This entry collects the net spin moment per atom and degree of spin polarisation near the Fermi level of 8 crystals that contain cobalt. The values are results of MS2 calculations performed with VASP. The crystal structures had previously been relaxed with PBEsol, and these calculations were made on the relaxed structures.

```
crystal    structure  net moment per atom (μB)  degree of spin polarisation (%)
Co2RhMo         P3m1                      0.85                            36.97
Fe2Co3Pt3       P4mm                      1.53                            43.64
Fe5Co4Pt      P4/mmm                      2.20                            50.35
CoNi5           C2/m                      0.89                            24.13
Fe3CoPd2        P3m1                      1.83                            61.95
Co3Pb2          R-3m                      0.91                             3.15
Fe3CoPt2        P3m1                      1.82                            59.10
Fe3CoNi2        P3m1                      1.56                            26.02
```

The net spin moment per atom generally increases with the degree of spin polarisation near the Fermi level. Where the degree of spin polarisation near the Fermi level is higher, the net spin moment per atom is for the most part larger too. The tendency does not hold for Co2RhMo and Co3Pb2. With a degree of spin polarisation near the Fermi level of 36.97 %, Co2RhMo lies above Co3Pb2 at 3.15 %, yet the net spin moment per atom of Co2RhMo is smaller, with 0.85 μB against 0.91 μB. The mean degree of spin polarisation near the Fermi level is 48.21 % for the 5 crystals that contain iron, as against 21.42 % for the rest of the table.